Each row of the table is one of 13 point defects in crystals that contain silicon. The columns give the outward shift of the neighbours and defect formation energy. All entries were obtained with PBE in Quantum ESPRESSO.

| crystal | crystal structure | defect | mean outward shift of neighbours (Å) | defect formation energy (eV) |
|---|---|---|---|---|
| Si3Ge4Sn | R3m | Ge vacancy (site 8 of 8), cell of 47 atoms | -0.5 | 0.073 |
| Zr2SiGeO8 | I-4 | O vacancy (next to 1 Ge), cell of 23 atoms | -0.4 | 3.651 |
| Si7Ge2Sn | R3m | Ge vacancy (next to 4 Si), cell of 29 atoms | -0.3 | 3.083 |
| NbSiC2 | P6_3mc | Si-on-Nb antisite, cell of 32 atoms | -0.2 | -0.107 |
| Si5GeC4 | Imm2 | C vacancy (site 2 of 2), cell of 29 atoms | -0.1 | 3.227 |
| TiSiC2 | P6_3mc | C vacancy (next to 3 Si and 1 Ti), cell of 31 atoms | 0.0 | 2.171 |
| Si3N4 | P6_3/m | N-on-Si antisite, cell of 28 atoms | 0.0 | 7.407 |
| ZnSiN2 | P3m1 | Zn vacancy, cell of 35 atoms | 0.0 | 3.081 |
| CoMoSi | half-Heusler | Si-on-Mo antisite, cell of 24 atoms | 0.0 | -1.317 |
| W2MoSi6 | C222 | W-on-Si antisite (next to 3 Mo, 5 Si and 2 W), cell of 36 atoms | 0.0 | 3.076 |
| Si5Ge2 | R3m | Ge-on-Si antisite (site 2 of 10), cell of 42 atoms | 0.0 | 0.058 |
| WMoSi3Ge | P4mm | Ge-on-Mo antisite, cell of 24 atoms | 0.1 | 5.120 |
| Si3Ge3N8 | P-6 | N vacancy (next to 2 Ge and 1 Si), cell of 27 atoms | 0.1 | 2.821 |

The N-on-Si antisite in Si3N4 has the highest defect formation energy of the table, 7.407 eV. The Si-on-Mo antisite in CoMoSi has the lowest, -1.317 eV. In this table, the defect formation energy does not follow the outward shift of the neighbours in any clear way. Taken together, the 3 crystals that contain nitrogen average 4.436 eV in defect formation energy. The remaining crystals average 1.903 eV. The defects are neutral. Their energies refer to atoms exchanged with the pure elements.